**Formation energy, density of states near the Fermi level and volume per atom across crystals that contain boron**

Here 13 crystals that contain boron appear with their formation energy, density of states near the Fermi level and volume per atom, each computed with PBEsol using VASP.

| crystal | structure | formation energy (eV/atom) | DOS within 0.2 eV of the Fermi level (states/eV per atom) | volume per atom (Å³) |
|---|---|---|---|---|
| PtB | Cmcm | 0.060 | 0.328 | 10.624 |
| In2B2Sb3P | P3m1 | 0.310 | 0.193 | 23.303 |
| V3B2 | P4/mbm | -0.773 | 0.365 | 9.632 |
| CeIr3B2 | P6/mmm | -0.667 | 0.737 | 13.384 |
| Nb2MnB2 | P4/mbm | -0.697 | 0.537 | 11.025 |
| HfMoB4 | Pmmm | -0.722 | 0.353 | 9.157 |
| InBSb2 | P-4m2 | 0.398 | 0.128 | 25.405 |
| Re3B | Cmcm | -0.215 | 0.547 | 12.243 |
| CoPt3B4 | Pm | -0.097 | 0.243 | 10.488 |
| Al2InBSb4 | Pmm2 | 0.119 | 0.037 | 27.202 |
| LiAuB2C2 | P-3m1 | 0.071 | 0.265 | 10.242 |
| Mn2AlB2 | Cmmm | -0.537 | 0.539 | 8.836 |
| GaCdB4 | Pmmm | 0.457 | 0.239 | 10.203 |

The table shows a tendency for the density of states near the Fermi level to decrease as the formation energy increases. Re3B breaks the pattern relative to HfMoB4. Its formation energy is higher (-0.215 eV/atom against -0.722 eV/atom), and still its density of states near the Fermi level is higher (0.547 states/eV per atom against 0.353 states/eV per atom). Of all entries, CeIr3B2 reaches the highest density of states near the Fermi level (0.737 states/eV per atom), while Al2InBSb4 stays at the lowest (0.037 states/eV per atom).